**Table: mean nearest-neighbour distance and in-plane Young's modulus of sheets that contain selenium**

This table holds the calculated mean nearest-neighbour distance and in-plane Young's modulus of 6 sheets that contain selenium. The calculations were done in UPET 0.3.1 at the PET-OMat-S+D3(BJ) level.

\begin{tabular}{lrr}
\hline
crystal & mean nearest-neighbour distance (Å) & in-plane Young's modulus (N/m) \\
\hline
WSeS & 2.46 & 89.7 \\
GeSeS & 2.48 & 61.8 \\
SnSeS & 2.63 & 60.4 \\
Al6TeSe3S2 & 2.42 & 70.5 \\
In6TeSe3S2 & 2.63 & 46.0 \\
Ga2SeS & 2.41 & 72.2 \\
\hline
\end{tabular}

Crystals with a larger mean nearest-neighbour distance mostly have a lower in-plane Young's modulus. WSeS and Al6TeSe3S2 go against this tendency. With a mean nearest-neighbour distance of 2.46 Å, WSeS is above Al6TeSe3S2 (2.42 Å), while the in-plane Young's modulus of WSeS, 89.7 N/m, is higher than that of Al6TeSe3S2, 70.5 N/m.